Calculated bulk modulus and density of crystals of space group P4/mmm

The table below lists the bulk modulus and density of 9 crystals of space group P4/mmm, calculated with PBEsol in GPAW 26.7.0. The mean atomic mass is not a product of the calculations. It is fixed by the chemical formula.

```
crystal    bulk modulus (GPa)  density (g/cm³)  mean atomic mass (u)
Ta2RuW                  269.9            16.75                 161.7
TaCo2Cu                 245.7            12.53                  90.6
Al2NiRu                 191.7             7.05                  53.4
Sr2ZrHfO6               169.6             6.43                  54.1
Mn2AuIr                 131.8            14.48                 124.8
TaSF2                   117.7             5.43                  62.8
MgPd                    107.0             7.00                  65.4
Al2AsP                   98.8             3.89                  40.0
HfTeF2                   88.0             6.11                  86.0
```

A higher bulk modulus generally goes together with a higher density in this table. Al2NiRu and Mn2AuIr run against this tendency. Al2NiRu has the higher bulk modulus of the two (191.7 GPa against 131.8 GPa), yet its density is lower (7.05 g/cm³ against 14.48 g/cm³). The mean bulk modulus is 211.1 GPa among the 3 crystals that contain tantalum and 131.2 GPa among those that do not.